We collect here the density, Fermi velocity and mean nearest-neighbour distance of 16 crystals of three elements. Each value was computed with optB88-vdW using SIESTA.

| crystal | density (g/cm³) | mean Fermi velocity (×10⁵ m/s) | mean nearest-neighbour distance (Å) |
|---|---|---|---|
| ZnSiN2 (P-6m2) | 4.2 | 4.7 | 1.83 |
| ZnGeN2 (P-6m2) | 5.1 | 3.0 | 1.91 |
| TaCrN2 (Imm2) | 11.2 | 2.6 | 2.12 |
| WMoN2 (P-3m1) | 12.5 | 7.0 | 2.19 |
| TaMoN2 (Imm2) | 11.9 | 4.8 | 2.19 |
| ZrNbN2 (P-6m2) | 7.7 | 4.1 | 2.25 |
| BeSiAs2 (P-6m2) | 4.1 | 6.3 | 2.43 |
| ZnCoSe2 (P-4m2) | 5.3 | 2.1 | 2.51 |
| TiAlNi2 (Heusler) | 6.3 | 3.1 | 2.55 |
| TiAlCu2 (P4mm) | 6.0 | 3.8 | 2.56 |
| Ti2SiGe (P-6m2) | 4.6 | 3.2 | 2.61 |
| NiCu2Pt (I4/mmm) | 12.5 | 3.1 | 2.61 |
| Al2CuIr (Heusler) | 9.4 | 8.3 | 2.61 |
| PtTeSe (P3m1) | 9.3 | 4.8 | 2.66 |
| NiPtRu2 (P2/m) | 13.8 | 3.0 | 2.67 |
| NbSbCl (R3m) | 5.9 | 4.0 | 2.70 |

Of the crystals listed, Al2CuIr has the highest Fermi velocity, at 8.3 ×10⁵ m/s. The lowest Fermi velocity belongs to ZnCoSe2, at 2.1 ×10⁵ m/s. The Fermi velocity varies without a clear dependence on the density. The density is almost identical for Al2CuIr (9.4 g/cm³) and PtTeSe (9.3 g/cm³). The Fermi velocity, by contrast, is 8.3 ×10⁵ m/s for Al2CuIr and 4.8 ×10⁵ m/s for PtTeSe.